**Results for crystals that contain selenium: effective electron mass and minimum direct gap**

For 8 crystals that contain selenium, effective electron mass and minimum direct gap were calculated with revPBE using GPAW. The results are given below. The geometries are those obtained from an earlier relaxation with PBE. Mean atomic mass is listed for reference. It is determined by the formula and not by the calculations.

```
crystal	structure	electron mass (mₑ)	mean atomic mass (u)	minimum direct gap (eV)
Ge3TeSeS	Cm	0.20	76.09	0.622
Zn2Cd2SeS3	P3m1	0.13	66.34	1.202
CdPbSeS	P3m1	0.29	107.66	1.282
Mg6TeSe5	P3m1	0.20	55.69	1.747
Zn2Be2SeS3	P3m1	0.24	40.49	2.125
Mg2Zn2SeS3	P3m1	0.20	44.32	1.843
Mg3Zn2CdSe6	P3m1	0.14	65.83	1.340
Zn3CdSe2S2	P3m1	0.12	66.33	0.814
```

Minimum direct gap ranges from 0.622 eV for Ge3TeSeS to 2.125 eV for Zn2Be2SeS3. Mean atomic mass and minimum direct gap tend to move in opposite directions in this table. The tendency does not hold for CdPbSeS compared with Zn3CdSe2S2. Although the mean atomic mass of CdPbSeS is higher (107.66 u against 66.33 u), its minimum direct gap, 1.282 eV, is larger than the 0.814 eV of Zn3CdSe2S2. Splitting the table into the 3 crystals that contain magnesium and the remainder gives mean minimum direct gaps of 1.643 eV and 1.209 eV, respectively.